This table gives computed minimum direct gaps for 10 crystals of space group Amm2. The calculations used PBE as implemented in CP2K 2026.2. We used structures relaxed previously with PBEsol. The calculations do not produce the mean atomic mass. We obtain it from the formula of each crystal.

\begin{tabular}{lrr}
\hline
crystal & minimum direct gap (eV) & mean atomic mass (u) \\
\hline
Ca2ZrTiO6 & 3.31 & 31.52 \\
Ba2ZrTiO6 & 3.10 & 50.97 \\
Sr2ZrTiO6 & 3.10 & 41.03 \\
Mg2CrWO8 & 2.65 & 34.37 \\
BaTiO3 & 2.54 & 46.64 \\
Ga3AlN4 & 2.25 & 36.52 \\
TaVSb2O10 & 1.31 & 45.39 \\
NbAlPb2O6 & 1.18 & 63.03 \\
Al3BAs4 & 0.43 & 48.93 \\
ZrHf3Se8 & 0.26 & 104.87 \\
\hline
\end{tabular}

- Crystals with a higher mean atomic mass tend to have a smaller minimum direct gap. The trend is not strict.
- Ba2ZrTiO6 and Ga3AlN4 run against this trend. Ba2ZrTiO6 has the higher mean atomic mass (50.97 u against 36.52 u). Yet its minimum direct gap is larger (3.10 eV against 2.25 eV).
- The minimum direct gap reaches its maximum of 3.31 eV for Ca2ZrTiO6. Its minimum, 0.26 eV, belongs to ZrHf3Se8.
- For the 4 crystals that contain titanium, the minimum direct gap averages 3.01 eV. For the others, it averages 1.35 eV.